The table below lists the gap between filled and empty levels and maximum atomic spin moment of 21 point defects in crystals that contain yttrium, calculated with r2SCAN in the unnamed code.

| crystal | crystal structure | defect | gap between filled and empty levels (eV) | max. spin moment of an atom (μB) |
|---|---|---|---|---|
| LaYTa2O8 | C2 | Y-on-Ta antisite (site 1 of 2), cell of 24 atoms | 0.35 | 0.64 |
| Y2Si2O7 | C2/m | 12.5% Ga | 0.46 | 0.56 |
| YAlO3 | Pnma | 4.17% P | 1.08 | 0.38 |
| LaYAl2O6 | R32 | Y vacancy, cell of 39 atoms | 0.00 | 0.38 |
| Y3In2N5 | R-3m | Pb-doped, cell of 30 atoms | 0.20 | 0.16 |
| YAl3B4O12 | R32 | Zn-doped, cell of 40 atoms | 0.00 | 0.13 |
| Y2TaNbO8 | C2 | Nb vacancy, cell of 47 atoms | 1.42 | 1.29 |
| YGa2N3 | P3m1 | Mn-doped, cell of 24 atoms | 0.00 | 3.28 |
| YTaO4 | P2/c | Ca-doped, cell of 24 atoms | 0.00 | 0.07 |
| YCuO2 | R-3m | P-doped, cell of 52 atoms | 0.00 | 0.24 |
| La2Lu2Y2O9 | P3m1 | N-doped, cell of 45 atoms | 0.00 | 0.56 |
| LaYGeO5 | Pc | N-doped, cell of 32 atoms | 1.77 | 0.57 |
| Y2ScInN4 | Cm | 12.5% Ba | 0.00 | 0.25 |
| YGaO3 | Pnma | Zn-doped, cell of 40 atoms | 0.03 | 0.18 |
| LaYNb2O8 | C2 | Nb interstitial, cell of 25 atoms | 0.49 | 0.20 |
| La5YO9 | Cm | La vacancy (site 1 of 5), cell of 44 atoms | 0.07 | 0.76 |
| YScSi2O7 | C2 | Sb-doped, cell of 33 atoms | 1.18 | 0.22 |
| Y2Ti2O7 | Fd-3m | F-doped, cell of 44 atoms | 0.43 | 0.29 |
| YNbO4 | C2/c | Y vacancy, cell of 23 atoms | 0.37 | 0.58 |
| Y2C3N6 | C2/m | Se-doped, cell of 33 atoms | 1.05 | 0.12 |
| BaY2O4 | spinel | Ba vacancy, cell of 27 atoms | 0.39 | 0.47 |

No clear connection between the maximum atomic spin moment and the gap between filled and empty levels can be discerned in these data. N-doped LaYGeO5 and the Y vacancy in YNbO4 have nearly the same maximum atomic spin moment (0.57 μB and 0.58 μB), yet their gap between filled and empty levels differs clearly (1.77 eV against 0.37 eV).